# Minimum direct gap and effective electron mass of crystals of space group Cm

For 12 crystals of space group Cm, the table gives the minimum direct gap and effective electron mass as obtained from PBE calculations carried out with Quantum ESPRESSO 7.5. The mean atomic mass in the table is not a result of the calculations but follows directly from the chemical formula. Whether each of these crystals can be made is a question these calculations do not answer, and some of them exist only on paper.

| crystal | minimum direct gap (eV) | mean atomic mass (u) | electron mass (mₑ) |
|---|---|---|---|
| Sc2SiGeO7 | 4.50 | 27.5 | 2.38 |
| ScGaO3 | 2.82 | 32.5 | 0.40 |
| LiZrTiBiO6 | 3.24 | 45.1 | 2.52 |
| LaY5O9 | 4.00 | 48.5 | 1.12 |
| AlGaCd3SnO8 | 0.69 | 48.6 | 0.18 |
| Y5GaN6 | 1.03 | 49.9 | 0.29 |
| Mg3HgS4 | 1.65 | 50.2 | 0.21 |
| La2LuAlO6 | 3.40 | 57.6 | 0.47 |
| Ta2O5 | 3.17 | 63.1 | 2.31 |
| Zn4TeSeS2 | 0.92 | 66.5 | 0.12 |
| Lu3GaO6 | 3.02 | 69.1 | 0.41 |
| ZnCd3Te2Se2 | 0.40 | 102.0 | 0.05 |

As a rule, though not always, a crystal with a larger minimum direct gap also has a larger effective electron mass. LaY5O9 and LiZrTiBiO6 go against this trend. LaY5O9 has the larger minimum direct gap of the two (4.00 eV against 3.24 eV), yet its effective electron mass, 1.12 mₑ, is smaller than that of LiZrTiBiO6, 2.52 mₑ. Averaged over the 8 crystals that contain oxygen, the effective electron mass is 1.22 mₑ. For the remaining crystals the mean is 0.17 mₑ.